## Table of lattice parameter b, lattice parameter c and mean nearest-neighbour distance for crystals of space group Cmcm that contain nitrogen

I calculated the lattice parameter b, lattice parameter c and mean nearest-neighbour distance for 7 crystals of space group Cmcm that contain nitrogen with SevenNet-0, using SevenNet 0.13.0, and list the results below. The mean atomic mass is not a calculated result but follows directly from the formula.

| crystal | b (Å) | c (Å) | mean atomic mass (u) | mean nearest-neighbour distance (Å) |
|---|---|---|---|---|
| ScCN2F | 9.4411 | 7.261 | 20.8 | 1.56 |
| LaCN2F | 8.8059 | 7.867 | 39.6 | 1.76 |
| NdCN2F | 8.9848 | 7.701 | 40.7 | 1.71 |
| GdCN2F | 9.2836 | 7.443 | 43.3 | 1.66 |
| Nb3N5 | 10.4351 | 10.446 | 43.6 | 2.01 |
| Zr3N2O3 | 10.7744 | 10.748 | 43.7 | 2.13 |
| Zr3AlN | 11.5877 | 9.129 | 62.9 | 2.42 |

Where the mean nearest-neighbour distance is larger, the lattice parameter c tends to be larger too. The tendency does not hold for Zr3AlN and Nb3N5. Although Zr3AlN has the larger mean nearest-neighbour distance, 2.42 Å compared with 2.01 Å, its lattice parameter c of 9.129 Å is smaller than the 10.446 Å of Nb3N5. The lattice parameter c is largest for Zr3N2O3 and smallest for ScCN2F.